### Calculated maximum zone-centre phonon frequency without LO shift and Debye temperature of crystals of space group P-6m2

Each of the 16 crystals of space group P-6m2 in the table has its maximum zone-centre phonon frequency without LO shift and Debye temperature from a calculation with PET-OMat-S, run in UPET.

```json
[
  {"crystal": "SrLiAs", "max. phonon at Γ, no LO shift (cm⁻¹)": 387.0, "elastic Debye temperature (K)": 288.0},
  {"crystal": "Cr4GaTlC2", "max. phonon at Γ, no LO shift (cm⁻¹)": 641.1, "elastic Debye temperature (K)": 442.6},
  {"crystal": "MgTaHg6", "max. phonon at Γ, no LO shift (cm⁻¹)": 200.2, "elastic Debye temperature (K)": 129.2},
  {"crystal": "Al2NiAgSn2", "max. phonon at Γ, no LO shift (cm⁻¹)": 295.8, "elastic Debye temperature (K)": 151.9},
  {"crystal": "Ca3SiTe", "max. phonon at Γ, no LO shift (cm⁻¹)": 317.4, "elastic Debye temperature (K)": 228.6},
  {"crystal": "AlWC2", "max. phonon at Γ, no LO shift (cm⁻¹)": 693.7, "elastic Debye temperature (K)": 472.1},
  {"crystal": "Y2NiSi3", "max. phonon at Γ, no LO shift (cm⁻¹)": 440.0, "elastic Debye temperature (K)": 382.4},
  {"crystal": "Hf2Nb3N5", "max. phonon at Γ, no LO shift (cm⁻¹)": 627.6, "elastic Debye temperature (K)": 614.5},
  {"crystal": "CdNi2Ag2Ge", "max. phonon at Γ, no LO shift (cm⁻¹)": 224.7, "elastic Debye temperature (K)": 246.9},
  {"crystal": "TiTaCo6", "max. phonon at Γ, no LO shift (cm⁻¹)": 269.9, "elastic Debye temperature (K)": 432.1},
  {"crystal": "LiCe2ZnIn2", "max. phonon at Γ, no LO shift (cm⁻¹)": 325.8, "elastic Debye temperature (K)": 237.6},
  {"crystal": "NbMo2CN2", "max. phonon at Γ, no LO shift (cm⁻¹)": 604.5, "elastic Debye temperature (K)": 752.7},
  {"crystal": "Co3Cu5Ru2", "max. phonon at Γ, no LO shift (cm⁻¹)": 274.7, "elastic Debye temperature (K)": 411.7},
  {"crystal": "CaLiGa", "max. phonon at Γ, no LO shift (cm⁻¹)": 322.7, "elastic Debye temperature (K)": 265.6},
  {"crystal": "Co2GeP", "max. phonon at Γ, no LO shift (cm⁻¹)": 325.7, "elastic Debye temperature (K)": 419.9},
  {"crystal": "ZrTiInC", "max. phonon at Γ, no LO shift (cm⁻¹)": 577.7, "elastic Debye temperature (K)": 437.6}
]
```

Of all entries, NbMo2CN2 shows the highest Debye temperature and MgTaHg6 the lowest Debye temperature. There is a tendency for the maximum zone-centre phonon frequency without LO shift to be higher in crystals whose Debye temperature is higher. The tendency does not hold for TiTaCo6 and LiCe2ZnIn2. The Debye temperature of TiTaCo6 is higher (432.1 K against 237.6 K), but its maximum zone-centre phonon frequency without LO shift is lower (269.9 cm⁻¹ against 325.8 cm⁻¹). With almost equal Debye temperatures (432.1 K and 437.6 K), TiTaCo6 and ZrTiInC still differ clearly in maximum zone-centre phonon frequency without LO shift, at 269.9 cm⁻¹ and 577.7 cm⁻¹.

Calculations of this kind do not show whether all of these crystals can be made. Some of them exist only on paper.